### Crystals that contain silicon: density, volume per atom and transverse speed of sound

What follows is a table of density, volume per atom and transverse speed of sound for 13 crystals that contain silicon, computed with GFN1-xTB in tblite. Unlike the other columns, the mean atomic mass is simply worked out from the formula and is not a computed result.

```
crystal     structure  density (g/cm³)  volume per atom (Å³)  mean atomic mass (u)  transverse speed of sound (km/s)
Si5SnC6            C2              4.0                  11.5                    28                               5.6
GeSiC2           P3m1              4.4                  11.8                    31                               5.2
Si3Ge2PbC6       P31m              5.7                  12.4                    42                               4.3
HfSi4C5            Cm              4.8                  12.2                    35                               4.3
Si8GeSn           R3m              3.0                  23.0                    42                               3.5
Si5Sn            C2/m              3.1                  23.4                    43                               3.5
SiGe        rock salt              4.6                  18.4                    50                               3.0
Co3PtSi4           Pm              7.5                  13.3                    61                               3.0
Si5GeSn2         Amm2              3.8                  24.5                    56                               2.8
Si5Ge3Sn2         R3m              4.0                  24.6                    60                               2.8
Si10GeSn5          P2              4.0                  24.4                    59                               2.6
Si5Ge5Sn2        P3m1              4.2                  24.5                    62                               2.5
Si3Sn5           P3m1              4.8                  29.1                    85                               1.9
```

On the whole, the mean atomic mass goes down as the transverse speed of sound goes up: where the transverse speed of sound is higher, the mean atomic mass is mostly lower. Compare Co3PtSi4 with Si5GeSn2: the transverse speed of sound is 3.0 km/s for Co3PtSi4 and 2.8 km/s for Si5GeSn2, so Co3PtSi4 has the higher transverse speed of sound. Even so, its mean atomic mass of 61 u is higher than the 56 u of Si5GeSn2. The 4 crystals that contain carbon have a mean transverse speed of sound of 4.8 km/s, the others one of 2.8 km/s.